For 13 crystals of two elements, densities of states near the Fermi level were calculated with PW91 using PySCF. The results are given below. The crystal structures were relaxed with PBEsol beforehand. Unlike the other columns, the mean atomic mass does not come from the calculations but from the formula.

```
crystal     structure  DOS within 0.2 eV of the Fermi level (states/eV per atom)  mean atomic mass (u)
WP2            Cmc2_1                                                       0.18                    82
AgC6           P6/mmm                                                       0.13                    26
Pt2Sn3       P6_3/mmc                                                       0.32                   149
Ge3Sn5          P-43m                                                       0.05                   101
GaBi      zinc blende                                                       0.09                   139
LiAu        CsCl type                                                       0.24                   102
PtTe             R-3m                                                       0.47                   161
VGa2           P6_422                                                       0.86                    63
LiZn        CsCl type                                                       0.30                    36
TiTa        CsCl type                                                       1.96                   114
NbP       zinc blende                                                       1.01                    62
In2Au    antifluorite                                                       0.34                   142
Mo3Sn        P6_3/mmc                                                       0.64                   102
```

Mean atomic mass and density of states near the Fermi level show no consistent connection in these data. Of all entries, TiTa shows the highest density of states near the Fermi level (1.96 states/eV per atom) and Ge3Sn5 the lowest (0.05 states/eV per atom).